## Computed maximum atomic spin moment and band gap of crystals of three elements

The table lists maximum atomic spin moment and band gap for 8 crystals of three elements, calculated at the mBJ level with VASP 6.6.1. All crystal structures had been relaxed with PBE prior to these calculations.

| crystal | structure | max. spin moment of an atom (μB) | band gap (eV) |
|---|---|---|---|
| NaCrO2 | C2/m | 2.73 | 3.607 |
| CuSiO3 | Ibam | 0.81 | 3.124 |
| MnAlO3 | P-1 | 3.63 | 2.452 |
| BiFeO3 | R3c | 4.01 | 2.369 |
| K2ReI6 | Fm-3m | 2.56 | 1.727 |
| CdCoTe2 | P-4m2 | 2.40 | 1.620 |
| MnSnO4 | Cmmm | 2.61 | 1.504 |
| Mn3CdTe4 | R3m | 4.45 | 0.750 |

The maximum atomic spin moment ranges from 0.81 μB for CuSiO3 to 4.45 μB for Mn3CdTe4. Across the table, the band gap gives little indication of the maximum atomic spin moment. A mean maximum atomic spin moment of 3.56 μB holds for the 3 crystals that contain manganese, compared with 2.50 μB for the others.